The table below lists the mean nearest-neighbour distance and density of states near the Fermi level of 8 crystals of space group P6/mmm, calculated with vdW-DF-cx in VASP. The column for mean atomic mass requires no calculation, since it is determined by the chemical formula.

```
crystal  mean atomic mass (u)  mean nearest-neighbour distance (Å)  DOS within 0.2 eV of the Fermi level (states/eV per atom)
AlB2                       16                               1.9544                                                       0.12
TiB2                       23                               1.9561                                                       0.13
VB2                        24                               1.9156                                                       0.40
MnB2                       26                               1.8986                                                       0.32
ZrB2                       38                               2.0646                                                       0.10
HfB2                       67                               2.0425                                                       0.10
TaB2                       68                               2.0033                                                       0.33
SnSb                      120                               3.0685                                                       0.52
```

The largest mean nearest-neighbour distance in the table belongs to SnSb (3.0685 Å), whereas the smallest mean nearest-neighbour distance is found for MnB2 (1.8986 Å). Ordering the crystals by mean atomic mass shows that the mean nearest-neighbour distance mostly follows. Those with a higher mean atomic mass usually have a larger mean nearest-neighbour distance. The trend does not hold for all pairs. The mean atomic mass of MnB2 is higher than that of AlB2 (26 u against 16 u), but its mean nearest-neighbour distance is smaller (1.8986 Å against 1.9544 Å). The sequence TiB2 1.9561 Å, ZrB2 2.0646 Å, HfB2 2.0425 Å follows one element down its group while the other elements stay the same. Over this sequence the mean nearest-neighbour distance changes direction rather than rising or falling throughout.